**Results for films that contain magnesium: ionisation energy, band gap and electron affinity**

This entry records the ionisation energy, band gap and electron affinity of 12 films that contain magnesium. The values came from SCAN calculations run in VASP 6.6.1. Geometry: relaxed with r2SCAN prior to the calculations recorded here.

| crystal | crystal structure | film | ionisation energy (eV) | band gap (eV) | electron affinity (eV) |
|---|---|---|---|---|---|
| Mg2C(110) | antifluorite | 15.3 Å | 4.11 | 0.854 | 3.253 |
| MgTaNbO6(100) | P-42_1m | 9.5 Å | 8.31 | 3.216 | 5.091 |
| MgGeO2(001) | Pnma | 15.1 Å | 5.46 | 1.784 | 3.681 |
| MgC2(001) | I4/mmm | 8.4 Å | 7.12 | 2.993 | 4.124 |
| MgZn2Te3(11-20) | P3m1 | 8.7 Å | 5.63 | 2.378 | 3.251 |
| MgCd2S3(010) | Imm2 | 18.4 Å | 6.56 | 2.330 | 4.232 |
| MgPbSe2(11-20) | R-3m | 8.1 Å | 5.34 | 2.029 | 3.313 |
| MgCdTe2(11-20) | R3m | 11.4 Å | 5.75 | 2.112 | 3.638 |
| MgTe(10-10) | wurtzite | 11.9 Å | 6.06 | 3.007 | 3.051 |
| MgZnO2(11-20) | P3m1 | 9.8 Å | 5.91 | 2.529 | 3.386 |
| MgSe(001) | rock salt | 5.4 Å | 5.82 | 3.029 | 2.789 |
| MgGeP2(110) | I-42d | 8.2 Å | 5.60 | 1.230 | 4.375 |

In most cases, a crystal with a larger band gap also showed a higher ionisation energy. Against this tendency, the ionisation energy of MgSe(001) (5.82 eV) was lower than that of MgCd2S3(010) (6.56 eV), even though MgSe(001) had the larger band gap (3.029 eV against 2.330 eV). Of the crystals in the table, MgTaNbO6(100) had the highest ionisation energy (8.31 eV) and Mg2C(110) the lowest ionisation energy (4.11 eV).